Values of density of states near the Fermi level and maximum zone-centre phonon frequency without LO shift for 11 crystals that contain germanium are given below. They were computed with CP2K using LDA.

| crystal | DOS within 0.2 eV of the Fermi level (states/eV per atom) | max. phonon at Γ, no LO shift (cm⁻¹) |
|---|---|---|
| GeAs (rock salt) | 0.33 | 54.88 |
| GePb2 (fluorite) | 0.32 | 112.23 |
| Ga2Ge2Se5 (P-3m1) | 0.23 | 234.73 |
| GeSn (wurtzite) | 0.03 | 240.39 |
| Ge4Sn (I-4m2) | 0.03 | 277.73 |
| ZrSi3Ge5Pb (P1) | 0.38 | 382.31 |
| ZnSiGe2Te2 (R3m) | 0.23 | 384.83 |
| Cr3Ge2 (P-6m2) | 0.67 | 398.28 |
| GeSn2C (P3m1) | 0.16 | 536.45 |
| GeSn6C (Pm) | 0.22 | 567.07 |
| ZrSi2Ge2C (Imm2) | 0.14 | 747.44 |

No clear dependence of maximum zone-centre phonon frequency without LO shift on density of states near the Fermi level is apparent in these data. For the 4 entries that contain tin, the mean density of states near the Fermi level is 0.11 states/eV per atom. It is 0.33 states/eV per atom for all other entries.